Below are the work function and density of states near the Fermi level of 10 films with (101) faces. All values were calculated with LDA in VASP 6.6.1. All structures had first been relaxed with PBE.

| crystal | crystal structure | film | work function (eV) | DOS within 0.2 eV of the Fermi level (states/eV per atom) |
|---|---|---|---|---|
| CsMn2P2(101) | I4/mmm | 11.1 Å | 4.0 | 0.69 |
| PdPb2(101) | I4/mcm | 9.1 Å | 4.3 | 0.59 |
| SrFe2BiAs(101) | – | 8 Å, Bi at the surface | 4.4 | 0.99 |
| TiH2(101) | I4/mmm | 10.2 Å | 4.5 | 0.60 |
| Ta2Co(101) | I4/mcm | 9.7 Å | 4.5 | 1.11 |
| CrSb2(101) | I4/mcm | 6.5 Å | 4.7 | 0.86 |
| CaCo2As2(101) | I4/mmm | 3.7 Å | 4.7 | 0.76 |
| ZnPd(101) | P4/mmm | 13.3 Å | 5.0 | 0.29 |
| CoNiSi4(101) | P4/mmm | 12.4 Å | 5.1 | 0.27 |
| CuO(101) | P4_2/mmc | 5.1 Å | 6.0 | 0.72 |

Ta2Co(101) had the highest density of states near the Fermi level, 1.11 states/eV per atom, and CoNiSi4(101) the lowest, 0.27 states/eV per atom. The density of states near the Fermi level and the work function did not appear to be related in any clear way here.